Here we look at 8 crystals of space group P-3m1 that contain silver. Their density of states near the Fermi level and Fermi velocity, as listed below, are results of calculations with PBE, performed in FLEUR. Before these calculations were made, the structures were relaxed with PBEsol. We should point out that the mean atomic mass is simply obtained from the formula and was not calculated.

| crystal | DOS within 0.2 eV of the Fermi level (states/eV per atom) | mean Fermi velocity (×10⁵ m/s) | mean atomic mass (u) |
|---|---|---|---|
| Al3Ag | 0.331 | 10.839 | 47.2 |
| TiAg | 0.868 | 2.412 | 77.9 |
| AgAuO2 | 0.600 | 2.628 | 84.2 |
| GaAg3 | 0.280 | 10.545 | 98.3 |
| InAg3 | 0.298 | 10.750 | 109.6 |
| In3Ag | 0.443 | 10.413 | 113.1 |
| AgSn3 | 0.494 | 9.272 | 116.0 |
| AgAu2 | 0.270 | 12.888 | 167.3 |

The Fermi velocity ranges from 2.412 ×10⁵ m/s for TiAg to 12.888 ×10⁵ m/s for AgAu2. When we compare Fermi velocity and density of states near the Fermi level, we find that they tend to move in opposite directions: a higher Fermi velocity mostly goes with a lower density of states near the Fermi level. Not every crystal fits this picture. For Al3Ag the Fermi velocity is 10.839 ×10⁵ m/s, which is higher than the 10.545 ×10⁵ m/s of GaAg3, but for GaAg3 the density of states near the Fermi level is 0.280 states/eV per atom, and that of Al3Ag, 0.331 states/eV per atom, is higher.